A table of mean nearest-neighbour distance and formation energy for crystals of space group P2/m that contain oxygen

Calculated values of mean nearest-neighbour distance and formation energy for 8 crystals of space group P2/m that contain oxygen are collected in the table. All calculations used SevenNet-l3i5 and were run in SevenNet 0.13.0.

| crystal | mean nearest-neighbour distance (Å) | formation energy (eV/atom) |
|---|---|---|
| Sc4S3O3 | 2.258 | -2.42 |
| AlAuSb4O12 | 2.028 | -1.28 |
| GaInSnO5 | 1.976 | -1.69 |
| Nb2O5 | 1.960 | -2.51 |
| ZrSiGe2O8 | 1.888 | -2.14 |
| ZrSi3O8 | 1.831 | -2.64 |
| HfSi3O8 | 1.829 | -2.72 |
| TiSi3O8 | 1.809 | -2.68 |

The formation energy ranges from -2.72 eV/atom for HfSi3O8 to -1.28 eV/atom for AlAuSb4O12. Crystals with a larger mean nearest-neighbour distance tend to have a higher formation energy as well. The trend does not hold for Sc4S3O3 relative to GaInSnO5. The mean nearest-neighbour distance is larger for Sc4S3O3 (2.258 Å) than for GaInSnO5 (1.976 Å), while the formation energy is lower for Sc4S3O3 (-2.42 eV/atom) than for GaInSnO5 (-1.69 eV/atom).